**Table of band gap and effective hole mass for crystals of space group Cm**

The table lists the band gap and effective hole mass of 6 crystals of space group Cm, calculated with GLLB-SC in GPAW 26.7.0. The structures were not relaxed with the method used here but were obtained earlier with PBEsol. The mean atomic mass is not a calculated result. It follows directly from the chemical formula.

<table>
<tr><th>crystal</th><th>band gap (eV)</th><th>mean atomic mass (u)</th><th>hole mass (mₑ)</th></tr>
<tr><td>Ga5As3P2</td><td>1.735</td><td>63.53</td><td>0.17</td></tr>
<tr><td>Mg6SbAs3</td><td>1.814</td><td>49.24</td><td>0.24</td></tr>
<tr><td>Zn3CdTe4</td><td>1.752</td><td>102.37</td><td>0.21</td></tr>
<tr><td>Ge2SnC3</td><td>2.388</td><td>50.00</td><td>0.34</td></tr>
<tr><td>MgCd3Se2S2</td><td>2.281</td><td>72.95</td><td>0.38</td></tr>
<tr><td>Cd2Sn2SeS3</td><td>0.496</td><td>79.67</td><td>0.44</td></tr>
</table>

Cd2Sn2SeS3 has the largest effective hole mass in the table (0.44 mₑ). The smallest effective hole mass is found for Ga5As3P2 (0.17 mₑ). In this set of crystals, effective hole mass and mean atomic mass appear to be unrelated.